### Calculated density of states near the Fermi level, mean nearest-neighbour distance and work function for films with (10-10) faces that contain tin

For 7 films with (10-10) faces that contain tin, density of states near the Fermi level, mean nearest-neighbour distance and work function were calculated with PBE, using the unnamed code. The results are collected below.

| crystal | crystal structure | film | DOS within 0.2 eV of the Fermi level (states/eV per atom) | mean nearest-neighbour distance (Å) | work function (eV) |
|---|---|---|---|---|---|
| PtSn3Te8(10-10) | P-3m1 | 7.4 Å | 0.377 | 2.8460 | 4.803 |
| CuPd3Sn4(10-10) | P-3m1 | 10.7 Å | 0.407 | 2.7066 | 4.216 |
| Au3PdSn2(10-10) | – | 12 Å, Pd at the surface | 0.442 | 2.7614 | 4.615 |
| CuAu5Sn6(10-10) | P-3m1 | 11.4 Å | 0.512 | 2.7692 | 4.265 |
| AuSn(10-10) | – | 12 Å, Sn at the surface | 0.524 | 2.8415 | 4.239 |
| InSn(10-10) | NiAs type | 12.0 Å | 0.575 | 3.0643 | 3.933 |
| La2Sn(10-10) | P6_3/mmc | 14.7 Å | 1.448 | 3.2312 | 3.170 |

La2Sn(10-10) and PtSn3Te8(10-10) mark the two ends of the range in density of states near the Fermi level, with 1.448 states/eV per atom and 0.377 states/eV per atom. Crystals with higher densities of states near the Fermi level mostly have smaller work functions. CuAu5Sn6(10-10) and CuPd3Sn4(10-10) go against this. CuAu5Sn6(10-10) has the higher density of states near the Fermi level (0.512 states/eV per atom against 0.407 states/eV per atom), yet its work function, 4.265 eV, is larger than that of CuPd3Sn4(10-10), 4.216 eV.